# Crystals of space group P6/mmm: calculated mean nearest-neighbour distance, transverse speed of sound, Young's modulus and bulk modulus

The table below lists the mean nearest-neighbour distance, transverse speed of sound, Young's modulus and bulk modulus of 9 crystals of space group P6/mmm. All values were calculated with PET-OMAD-S in UPET 0.3.1.

```json
[
  {"crystal": "WMoO6", "mean nearest-neighbour distance (Å)": 1.90, "transverse speed of sound (km/s)": 4.522, "Young's modulus (GPa)": 264, "bulk modulus (GPa)": 170.82},
  {"crystal": "HfTi3B8", "mean nearest-neighbour distance (Å)": 1.95, "transverse speed of sound (km/s)": 6.003, "Young's modulus (GPa)": 518, "bulk modulus (GPa)": 223.98},
  {"crystal": "ZrB2", "mean nearest-neighbour distance (Å)": 2.06, "transverse speed of sound (km/s)": 5.698, "Young's modulus (GPa)": 463, "bulk modulus (GPa)": 221.00},
  {"crystal": "LaCu5", "mean nearest-neighbour distance (Å)": 2.58, "transverse speed of sound (km/s)": 1.943, "Young's modulus (GPa)": 85, "bulk modulus (GPa)": 98.86},
  {"crystal": "LiPt5", "mean nearest-neighbour distance (Å)": 2.69, "transverse speed of sound (km/s)": 2.312, "Young's modulus (GPa)": 221, "bulk modulus (GPa)": 190.76},
  {"crystal": "Sn", "mean nearest-neighbour distance (Å)": 3.01, "transverse speed of sound (km/s)": 1.943, "Young's modulus (GPa)": 71, "bulk modulus (GPa)": 55.08},
  {"crystal": "CaMg10Cd", "mean nearest-neighbour distance (Å)": 3.06, "transverse speed of sound (km/s)": 2.703, "Young's modulus (GPa)": 40, "bulk modulus (GPa)": 30.43},
  {"crystal": "Sb", "mean nearest-neighbour distance (Å)": 3.08, "transverse speed of sound (km/s)": 1.424, "Young's modulus (GPa)": 41, "bulk modulus (GPa)": 64.72},
  {"crystal": "Na2Tl", "mean nearest-neighbour distance (Å)": 3.16, "transverse speed of sound (km/s)": 1.226, "Young's modulus (GPa)": 20, "bulk modulus (GPa)": 16.55}
]
```

Among these crystals, the mean nearest-neighbour distance is largest for Na2Tl and smallest for WMoO6, with values of 3.16 Å and 1.90 Å respectively. In most cases, a crystal whose Young's modulus is higher has a mean nearest-neighbour distance that is smaller. Not every crystal fits this picture. For HfTi3B8 the Young's modulus is 518 GPa, which is higher than the 264 GPa of WMoO6, but for WMoO6 the mean nearest-neighbour distance is 1.90 Å, and that of HfTi3B8, 1.95 Å, is larger.